Calculated band gap and mean nearest-neighbour distance for sheets that contain thallium

This report covers 7 sheets that contain thallium. Their band gap and mean nearest-neighbour distance were obtained from PBEsol calculations carried out with GPAW.

| crystal | band gap (eV) | mean nearest-neighbour distance (Å) |
|---|---|---|
| Tl2GePbTe2 | 0.0 | 2.7868 |
| GaTlSe2 | 0.8 | 2.5746 |
| AlGaTl2Te2Se2 | 0.8 | 2.5510 |
| GaTlSeS | 1.4 | 2.5285 |
| GaTlS2 | 1.2 | 2.4692 |
| Ga3Tl3Se4S2 | 1.2 | 2.4612 |
| TlF | 3.5 | 2.4199 |

The largest band gap belongs to TlF (3.5 eV), the smallest band gap to Tl2GePbTe2 (0.0 eV). Most crystals with a larger band gap show a smaller mean nearest-neighbour distance, but this holds as a tendency rather than a rule. Compare GaTlSeS with Ga3Tl3Se4S2. Although GaTlSeS has a larger band gap (1.4 eV versus 1.2 eV), its mean nearest-neighbour distance is larger (2.5285 Å versus 2.4612 Å).